**Band gap and effective electron mass of crystals of three elements, calculated values**

For this sheet I ran PBEsol+D3(BJ) calculations in GPAW 26.7.0 on 9 crystals of three elements. The table gives the resulting band gap and effective electron mass. The geometries come from a prior relaxation with PBE+D3(BJ). Unlike the other columns, the mean atomic mass comes from the formula and not from any calculation.

| crystal | structure | band gap (eV) | electron mass (mₑ) | mean atomic mass (u) |
|---|---|---|---|---|
| InB7N8 | Cmm2 | 2.6 | 0.7 | 18.9 |
| Sb3AsO6 | P2_1 | 2.9 | 1.1 | 53.6 |
| Sn3SeS5 | P3m1 | 0.7 | 0.4 | 66.2 |
| MgGeBr6 | R3 | 1.3 | 0.5 | 72.0 |
| In2SeS | P-6m2 | 0.4 | 0.1 | 85.2 |
| In2SeS | P6_3mc | 0.5 | 0.1 | 85.2 |
| CdHg3Br8 | P-42m | 1.4 | 0.3 | 112.8 |
| Bi2Te2S | R3m | 0.5 | 0.1 | 141.0 |
| CdHg3I8 | P-42m | 1.2 | 0.2 | 144.1 |

The 4 crystals that contain sulfur have a mean effective electron mass of 0.2 mₑ. For the others the mean is 0.6 mₑ. Crystals with a larger effective electron mass mostly have a larger band gap as well. Not every pair follows this. For Sn3SeS5 the effective electron mass is 0.4 mₑ and for CdHg3Br8 it is 0.3 mₑ, so Sn3SeS5 has the larger effective electron mass, yet the band gap of Sn3SeS5, 0.7 eV, is smaller than that of CdHg3Br8, 1.4 eV. The band gaps here come from PBEsol+D3(BJ), which usually gives smaller values than measurement.